Density, formation energy and mean nearest-neighbour distance for a set of crystals that contain tantalum: calculated values

The table below lists the density, formation energy and mean nearest-neighbour distance of 17 crystals that contain tantalum, calculated with PET-OMat-S in UPET.

```
crystal	structure	density (g/cm³)	formation energy (eV/atom)	mean nearest-neighbour distance (Å)
Ta3W5	Pmmm	18.021	-0.08	2.7803
TaNb3Bi2As2	Pmm2	10.331	-0.05	2.7229
Ta3Nb2Ru5	P2/m	12.760	-0.31	2.6686
Ta5As4	I4/m	11.853	-0.49	2.6521
TaGaAs	C2	10.887	-0.21	2.6408
TiTaGe2	Cmmm	9.305	-0.27	2.6224
TaCo4Ni3Si4	Pm	8.374	-0.42	2.3411
TiTaAlC	P-3m1	7.784	-0.65	2.3292
TaSeN	P2_1/c	10.261	-0.71	2.2778
Ta3Nb2C5	Immm	11.579	-0.59	2.2368
TaNbN2	Pmma	11.566	-1.09	2.2194
Ta3NbN4	C2/c	13.303	-1.10	2.2136
Ti2TaC3	Immm	8.196	-0.86	2.1817
ZrTaRuN3	P-6	9.790	-0.53	2.1190
Hf3Ta3Al6C10	P-3m1	8.824	-0.48	2.1055
TaNbN2	Pmc2_1	9.488	-0.79	2.0743
Ta3W2MoN6	P3	13.451	-0.78	2.0621
```

The formation energy ranges from −1.10 eV/atom for Ta3NbN4 to −0.05 eV/atom for TaNb3Bi2As2. A larger mean nearest-neighbour distance mostly goes together with a higher formation energy in this table. The tendency does not hold for TaSeN and Hf3Ta3Al6C10: with 2.2778 Å the mean nearest-neighbour distance of TaSeN is larger than the 2.1055 Å of Hf3Ta3Al6C10, while the formation energy of TaSeN, −0.71 eV/atom, is lower than that of Hf3Ta3Al6C10, −0.48 eV/atom. Ta3Nb2C5 and Ta3NbN4 differ little in mean nearest-neighbour distance, with 2.2368 Å and 2.2136 Å respectively, but considerably in formation energy, with −0.59 eV/atom and −1.10 eV/atom.